Listed below are the lattice parameter a, elastic constant C11, density and bulk modulus of 18 crystals of space group F-43m that contain tungsten. All values were obtained from calculations with PBEsol in the unnamed plane-wave code.

```
crystal  a (Å)  C11 (GPa)  density (g/cm³)  bulk modulus (GPa)
TaVRuW   6.187        472            14.50                 273
NbNiWMo  6.189        270            12.08                 247
TaW2Mo   6.346        491            16.75                 285
Ti2TaW   6.396        238            11.69                 182
TaNbRuW  6.328        464            14.65                 263
TiAlWMo  6.253        221             9.63                 205
NbWMo2   6.333        471            12.25                 267
TiAlCuW  6.134        193             9.28                 164
TaAlWMo  6.320        234            12.83                 225
TaIrWMo  6.299        365            17.36                 295
TaCuW2   6.252        280            16.64                 249
TaRuWMo  6.273        457            15.12                 288
TiIrWMo  6.211        440            14.41                 277
TaNbW2   6.410        399            16.18                 257
TiAlRuW  6.185        260            10.10                 211
TiAlIrW  6.150        298            12.87                 226
TiTaAlW  6.346        228            11.43                 189
TaWMo2   6.336        474            14.53                 274
```

The highest bulk modulus in the table is found for TaIrWMo (295 GPa), the lowest for TiAlCuW (164 GPa). A higher elastic constant C11 tends to go with a higher bulk modulus in this table. TaVRuW and TaIrWMo run against this tendency. Although TaVRuW has the higher elastic constant C11 (472 GPa, compared with 365 GPa for TaIrWMo), its bulk modulus of 273 GPa is lower than the 295 GPa of TaIrWMo. The 6 crystals that contain aluminium have a mean bulk modulus of 203 GPa, the others one of 263 GPa.